This page lists the Poisson's ratio and minimum direct gap of 11 crystals that contain sulfur. I calculated all values with r2SCAN in the unnamed code.

```
crystal            Poisson's ratio  minimum direct gap (eV)
FeS2 (Pa-3)                 0.1453                      1.0
SnS2 (Fd-3m)                0.2291                      1.6
ZnBe3SeS3 (R3m)             0.2441                      3.3
SnPb2S3 (P-3m1)             0.2613                      0.3
CdPb5S6 (C2/m)              0.2883                      1.2
HfSO (P2_13)                0.3124                      4.0
Mg3TeS2 (P3m1)              0.3375                      1.9
ZnCd2Se2S (I-4m2)           0.3487                      1.3
MgCdSeS (Pmm2)              0.3558                      2.2
ZnAg2SnS4 (I-42m)           0.3677                      0.7
Cd5Se2S3 (I-4m2)            0.3693                      1.3
```

Poisson's ratio does not follow minimum direct gap in any obvious way in these data. The largest minimum direct gap in the table belongs to HfSO (4.0 eV), the smallest to SnPb2S3 (0.3 eV).